Crystals of space group R32: mean nearest-neighbour distance and minimum direct gap

Listed below are 8 crystals of space group R32 together with their mean nearest-neighbour distance and minimum direct gap. The values come from PBEsol calculations performed in the unnamed plane-wave code. The mean atomic mass requires no calculation beyond the chemical formula of each crystal.

```
crystal     mean atomic mass (u)  mean nearest-neighbour distance (Å)  minimum direct gap (eV)
YAl2BO6                       25                               1.6906                     3.60
KBe2BO3F2                     17                               1.5960                     6.15
In7Te10                      122                               2.7801                     0.87
CsBe2BO3F2                    28                               1.6231                     6.07
RbBe2BO3F2                    22                               1.6071                     6.06
ScFeO3                        30                               2.0070                     0.97
LuAl2BO6                      34                               1.6872                     3.59
LaYAl2O6                      38                               1.9831                     4.56
```

The mean nearest-neighbour distances range from 1.5960 Å for KBe2BO3F2 to 2.7801 Å for In7Te10. Taken as a whole, the entries with a larger mean nearest-neighbour distance show a smaller minimum direct gap in most cases. One departure concerns LaYAl2O6 and LuAl2BO6. The mean nearest-neighbour distance is 1.9831 Å for LaYAl2O6 and 1.6872 Å for LuAl2BO6, while the minimum direct gap is 4.56 eV and 3.59 eV respectively, so the minimum direct gap of LaYAl2O6 is larger despite the larger mean nearest-neighbour distance.